Calculations with revPBE+D3(BJ) in CP2K 2026.2 supply the lattice parameter a, density and formation energy of 8 crystals of space group P3m1 that contain nitrogen, and these values make up the table below. The mean atomic mass is given for reference. It is determined by the formula rather than by the calculations.

| crystal | a (Å) | density (g/cm³) | formation energy (eV/atom) | mean atomic mass (u) |
|---|---|---|---|---|
| ZnSiN2 | 3.0251 | 4.9 | −0.5221 | 30 |
| Al2InAsN2 | 3.0440 | 5.2 | −0.7231 | 45 |
| ZnGeN2 | 3.1778 | 5.9 | −0.0012 | 42 |
| ZnSnN2 | 3.3939 | 6.4 | 0.1727 | 53 |
| Al3Sb3As4N2 | 3.5481 | 5.0 | 0.1499 | 64 |
| Al3SbPN | 3.6471 | 3.7 | −0.2466 | 41 |
| Al3In3As4N2 | 3.8417 | 5.0 | −0.0851 | 63 |
| In3SbPN | 4.0521 | 5.7 | 0.1760 | 85 |

- The formation energy is highest for In3SbPN, which reaches 0.1760 eV/atom, and lowest for Al2InAsN2, which has −0.7231 eV/atom.
- In most cases, the crystals whose formation energy is higher are also those whose mean atomic mass is higher.
- Consider, as a counterexample, Al3SbPN and Al2InAsN2. The formation energy is −0.2466 eV/atom for Al3SbPN and −0.7231 eV/atom for Al2InAsN2, whereas the mean atomic mass is 41 u and 45 u, so the mean atomic mass of Al3SbPN is lower despite its higher formation energy.
- The formation energy hardly distinguishes ZnSnN2 (0.1727 eV/atom) from In3SbPN (0.1760 eV/atom). The mean atomic mass, however, does: 53 u for ZnSnN2, 85 u for In3SbPN.